# Mean nearest-neighbour distance and density of crystals of space group P-3m1 that contain nitrogen

This table gives mean nearest-neighbour distance and density for 9 crystals of space group P-3m1 that contain nitrogen. The values are not measured. They were calculated with TPSS, using VASP 6.6.1.

| crystal | mean nearest-neighbour distance (Å) | density (g/cm³) |
|---|---|---|
| Hf3Nb2SiN6 | 2.155 | 10.6 |
| Hf2SN2 | 2.253 | 9.7 |
| Hf2SiN4 | 1.884 | 7.8 |
| Nb2VCN2 | 2.149 | 7.5 |
| TiMoN2 | 2.145 | 7.2 |
| Sc2InN3 | 2.268 | 5.7 |
| Li2SnN2 | 2.106 | 5.2 |
| MgBe2N2 | 1.861 | 3.0 |
| Li6NCl3 | 2.269 | 1.9 |

There is no clear trend linking the density to the mean nearest-neighbour distance in this set of crystals. Of all crystals in the table, Li6NCl3 has the largest mean nearest-neighbour distance and MgBe2N2 the smallest.